Calculated here with RPBE in SIESTA: bulk modulus and Fermi velocity of 6 crystals that contain carbon, one row per crystal.

| crystal | structure | bulk modulus (GPa) | mean Fermi velocity (×10⁵ m/s) |
|---|---|---|---|
| ZrC | NiAs type | 211 | 7.10 |
| ZrC | rock salt | 215 | 5.42 |
| TaC | P6_3/mmc | 251 | 6.37 |
| HfNbC2 | P4/mmm | 262 | 6.98 |
| WC | zinc blende | 264 | 4.37 |
| TaNbC2 | P4/mmm | 307 | 8.46 |

No clear relation between Fermi velocity and bulk modulus shows up in this table. Range of Fermi velocity: from 4.37 ×10⁵ m/s for WC up to 8.46 ×10⁵ m/s for TaNbC2.